The following table brings together 7 crystals with the fcc structure, with elastic constant C11, lattice parameter a, shear modulus and density of states near the Fermi level for each, as calculated with r2SCAN in the program VASP.

```
crystal  C11 (GPa)  a (Å)  shear modulus (GPa)  DOS within 0.2 eV of the Fermi level (states/eV per atom)
Li            15.3   4.38                  5.2                                                      0.461
Pm            47.8   5.17                 18.2                                                      1.323
Y             50.1   5.10                 17.4                                                      1.693
Pb            52.7   5.00                 11.5                                                      0.488
Ti           136.9   4.11                 39.9                                                      1.557
Hf           143.5   4.47                 49.8                                                      1.361
Tc           455.9   3.85                141.9                                                      1.034
```

Li has the lowest shear modulus in the table (5.2 GPa), and Tc the highest (141.9 GPa). As a rule, crystals with a higher shear modulus here also have a higher elastic constant C11, though the pattern is not without exceptions. The trend does not always hold. Pm has a higher shear modulus than Pb (18.2 GPa against 11.5 GPa), yet its elastic constant C11 is lower: 47.8 GPa compared with 52.7 GPa.